Gap between filled and empty levels and change in volume per atom in bismuth-doped crystals that contain arsenic

Using r2SCAN as implemented in VASP 6.6.1, the gap between filled and empty levels and change in volume per atom were computed for 18 bismuth-doped crystals that contain arsenic. The table summarizes these values.

| crystal | crystal structure | defect | gap between filled and empty levels (eV) | change in volume (%) |
|---|---|---|---|---|
| BAs | zinc blende | Bi-doped, cell of 54 atoms | 1.290 | 1.63 |
| CdAs2 | I4_122 | Bi-doped, cell of 24 atoms | 0.491 | 1.97 |
| ZnSiAs2 | I-42d | Bi-doped, cell of 32 atoms | 0.000 | 3.37 |
| AlAs | zinc blende | Bi-doped, cell of 54 atoms | 1.639 | 1.27 |
| KSnAs | P6_3mc | Bi-doped, cell of 24 atoms | 0.000 | 1.77 |
| Al3Ga4As7 | R3m | Bi-doped, cell of 42 atoms | 0.928 | 1.63 |
| Mg2Si2AsP3 | C2 | Bi-doped, cell of 64 atoms | 1.409 | 0.99 |
| TaAs | I4_1md | Bi-doped, cell of 36 atoms | 0.000 | 1.69 |
| Al4SbAs3 | Pmm2 | Bi-doped, cell of 32 atoms | 1.027 | 0.47 |
| B5Sb2AsP2 | R3m | Bi-doped, cell of 30 atoms | 0.461 | 0.90 |
| Ag3AsS4 | Pmn2_1 | Bi-doped, cell of 32 atoms | 0.225 | 2.76 |
| Ga3AlAs4 | P3m1 | Bi-doped, cell of 32 atoms | 0.716 | 2.18 |
| In2SbAs | P3m1 | Bi-doped, cell of 36 atoms | 0.000 | 0.51 |
| CdSnAs2 | P-4m2 | Bi-doped, cell of 32 atoms | 0.000 | 1.93 |
| In2CdSnAs4 | I-42m | Bi-doped, cell of 32 atoms | 0.000 | 1.30 |
| K2SnAs2 | Ibam | Bi-doped, cell of 30 atoms | 0.363 | 1.38 |
| MgSnAsP | I2_12_12_1 | Bi-doped, cell of 32 atoms | 0.000 | 1.24 |
| Ga3CuAs2Te2 | P-4m2 | Bi-doped, cell of 32 atoms | 0.180 | 2.18 |

Averaged over the 4 crystals that contain aluminium, the gap between filled and empty levels is 1.077 eV. For the remaining crystals the mean is 0.316 eV. In this table, the change in volume per atom and the gap between filled and empty levels show no clear relation to each other.